**The band gaps of crystals that contain phosphorus**

For 6 crystals that contain phosphorus, the band gaps were calculated with RPBE+D3(BJ) using PySCF, and the results are collected in the following table. All calculations start from structures relaxed earlier with PBE. The mean atomic mass follows from the chemical formula alone and is not a result of the calculations.

| crystal | structure | mean atomic mass (u) | band gap (eV) |
|---|---|---|---|
| InP | zinc blende | 72.9 | 0.54 |
| Al4Sb2AsP | Pm | 57.2 | 0.81 |
| Al4SbP3 | Cm | 40.3 | 0.85 |
| Al4SbAs2P | Cm | 51.3 | 1.00 |
| Al4SbAsP2 | Cm | 45.8 | 1.02 |
| InPS4 | I-4 | 45.7 | 2.39 |

On the whole, a higher mean atomic mass goes with a smaller band gap in this table. Compared with Al4SbP3, Al4SbAsP2 has the higher mean atomic mass (45.8 u against 40.3 u). Even so, its band gap is larger: 1.02 eV against 0.85 eV. InPS4 has the largest band gap in the table, 2.39 eV, and InP the smallest band gap, 0.54 eV. Al4SbAsP2 and InPS4 have nearly the same mean atomic mass, 45.8 u and 45.7 u, but clearly different band gap, 1.02 eV and 2.39 eV.

Calculations with RPBE+D3(BJ) usually underestimate band gaps relative to measured ones.